19 crystals that contain aluminium, each with its longitudinal speed of sound and transverse speed of sound. The numbers come from my PBEsol calculations in VASP.

| crystal | structure | longitudinal speed of sound (km/s) | transverse speed of sound (km/s) |
|---|---|---|---|
| AlInB2N4 | P-4m2 | 9.201 | 5.2 |
| TiAl3 | I4/mmm | 8.261 | 5.2 |
| Sc2AlSi2 | Immm | 7.755 | 4.6 |
| AlGaCO | P6_3mc | 7.896 | 4.3 |
| TiAl | P4/mmm | 7.437 | 4.3 |
| Al4CuMo | I4/mmm | 6.959 | 4.1 |
| AlCuO2 | P6_3/mmc | 7.544 | 4.0 |
| LuAlO3 | R3m | 6.451 | 3.4 |
| Al2InP2N | I-4m2 | 6.383 | 3.4 |
| Al2CoNi | P4/mmm | 6.650 | 3.4 |
| Ti2AlCu | Pmmm | 6.217 | 3.3 |
| AlGaInP3 | P3m1 | 5.867 | 3.3 |
| Al5Sb2As2P | Cm | 5.488 | 3.1 |
| NbAlCoRu | P4mm | 6.140 | 3.0 |
| Al4NiOs3 | Im-3m | 5.649 | 3.0 |
| Al3GaSb2AsP | Pm | 5.157 | 2.9 |
| Al3BSb4 | P-4m2 | 4.798 | 2.7 |
| AlCuIr | Pmmm | 4.975 | 2.5 |
| AlInSbAs | Pmm2 | 4.301 | 2.4 |

AlInB2N4 has the highest longitudinal speed of sound in the table, 9.201 km/s. AlInSbAs has the lowest, 4.301 km/s. Where the longitudinal speed of sound is higher, the transverse speed of sound is mostly higher as well. NbAlCoRu and Al5Sb2As2P go against this. NbAlCoRu has the higher longitudinal speed of sound (6.140 km/s against 5.488 km/s), yet its transverse speed of sound is lower: 3.0 km/s against 3.1 km/s. Mean longitudinal speed of sound: 4.936 km/s for the 4 crystals that contain antimony, 6.892 km/s for the rest.